For 7 crystals that contain indium, the table reports the density and volume per atom, computed at the SevenNet-l3i5 level in SevenNet 0.13.0. The mean atomic mass is determined by the formula and is therefore independent of the method used.

```json
[
  {"crystal": "AlIn (R-3m)", "density (g/cm³)": 5.391, "volume per atom (Å³)": 21.838, "mean atomic mass (u)": 70.90},
  {"crystal": "InCu6Sn (P4/mmm)", "density (g/cm³)": 8.856, "volume per atom (Å³)": 14.410, "mean atomic mass (u)": 76.85},
  {"crystal": "YAl2InN4 (P2/m)", "density (g/cm³)": 5.863, "volume per atom (Å³)": 11.107, "mean atomic mass (u)": 39.21},
  {"crystal": "AlGaIn2N4 (I-4)", "density (g/cm³)": 5.913, "volume per atom (Å³)": 13.424, "mean atomic mass (u)": 47.80},
  {"crystal": "AlIn3P4 (I-42m)", "density (g/cm³)": 4.103, "volume per atom (Å³)": 25.058, "mean atomic mass (u)": 61.92},
  {"crystal": "Al10GaInAs12 (Amm2)", "density (g/cm³)": 3.882, "volume per atom (Å³)": 24.124, "mean atomic mass (u)": 56.39},
  {"crystal": "NaMn2InS4 (I-42m)", "density (g/cm³)": 3.199, "volume per atom (Å³)": 24.393, "mean atomic mass (u)": 46.99}
]
```

The volume per atom ranges from 11.107 Å³ for YAl2InN4 to 25.058 Å³ for AlIn3P4. Across the table, the volume per atom mostly falls as the density rises, though not in every case. The tendency does not hold for InCu6Sn and YAl2InN4. Although the density of InCu6Sn is higher (8.856 g/cm³ compared with 5.863 g/cm³), its volume per atom, 14.410 Å³, is larger than that of YAl2InN4, 11.107 Å³. That InCu6Sn is denser than YAl2InN4 while having more volume per atom is explained by the mass of its atoms. On average they weigh 76.85 u, against 39.21 u in YAl2InN4. Users should be aware that some crystals in this set exist only on paper, and that calculations of this kind do not show whether every crystal can be made.